Calculations with PET-OMAD-S in UPET 0.3.1 gave the Grüneisen parameter, entropy at 298 K and Young's modulus of 8 crystals that contain ruthenium, which are listed in the table.

```
crystal            Grüneisen parameter at 300 K  entropy at 298 K (J/(K·mol of atoms))  Young's modulus (GPa)
NiRu (P4/mmm)                              2.27                                  29.06                 328.99
YRu2P2 (I4/mmm)                            1.93                                  26.56                 254.38
HfPdRuSi2 (I-4m2)                          2.08                                  28.74                 237.69
HfRuSi (Pnma)                              1.86                                  29.77                 228.28
AlRu (P2_13)                               1.85                                  25.90                 203.93
LuRu2Sn (Heusler)                          1.86                                  35.98                 199.26
CaRu2Ge2 (I4/mmm)                          1.61                                  31.24                 132.91
ScRu (CsCl type)                           1.56                                  31.06                 131.28
```

Of all entries, NiRu gave the highest Young's modulus (328.99 GPa) and ScRu the lowest (131.28 GPa). A larger Grüneisen parameter tended to go with a higher Young's modulus. Against this, HfPdRuSi2 had a larger Grüneisen parameter than YRu2P2 (2.08 and 1.93), while its Young's modulus was lower (237.69 GPa and 254.38 GPa).